Computed values of band gaps: crystals of three elements

Listed below are 11 crystals of three elements with their band gaps, as obtained from WC calculations in GPAW with local orbitals. All structures had been relaxed with PBEsol before these calculations. The mean atomic mass derives from the composition alone and was not part of the calculations. As a rule, WC gives band gaps smaller than those measured.

```
crystal	structure	mean atomic mass (u)	band gap (eV)
NbAlF8	Amm2	27.19	4.05
ScNbF8	Amm2	28.98	3.92
NbGaF8	Cmmm	31.46	3.29
AlBN2	R3m	16.45	3.00
GaBN2	R3m	27.14	2.81
ZnBeTe2	P-4m2	82.40	1.74
AlInS3	R3c	47.60	1.52
MgCd2S3	P3m1	57.55	1.47
TaFeSb	half-Heusler	119.52	0.84
W3P2N	R32	104.58	0.00
W3PN2	R32	101.75	0.00
```

The table shows a tendency for the band gap to be smaller in crystals whose mean atomic mass is higher. Against the trend, NbAlF8, although its mean atomic mass (27.19 u) is higher than that of AlBN2 (16.45 u), has a band gap of 4.05 eV, which is larger than the 3.00 eV of AlBN2. Mean band gap: 3.75 eV for the 3 crystals that contain fluorine, 1.42 eV for the rest.